**Computed electronic permittivity, volume per atom and static permittivity for crystals of two elements**

For 6 crystals of two elements, the electronic permittivity, volume per atom and static permittivity were computed with SOGGA in VASP, and the results appear in the table.

```
crystal	structure	electronic relative permittivity	volume per atom (Å³)	static relative permittivity
HfO2	rutile	4.7	12.3	25.9
Y2O3	R-3c	4.3	14.2	15.7
SiO2	rutile	3.5	7.8	10.5
TeO3	R-3c	5.3	11.6	14.1
GeO2	rutile	4.4	9.4	13.9
Al2O3	R-3c	3.3	8.5	10.1
```

The largest volume per atom belonged to Y2O3 (14.2 Å³), the smallest to SiO2 (7.8 Å³). Where the static permittivity was higher, the volume per atom was usually larger too. One exception was HfO2 compared with Y2O3. Its static permittivity was higher, at 25.9 versus 15.7, but its volume per atom, at 12.3 Å³, was smaller than the 14.2 Å³ of Y2O3.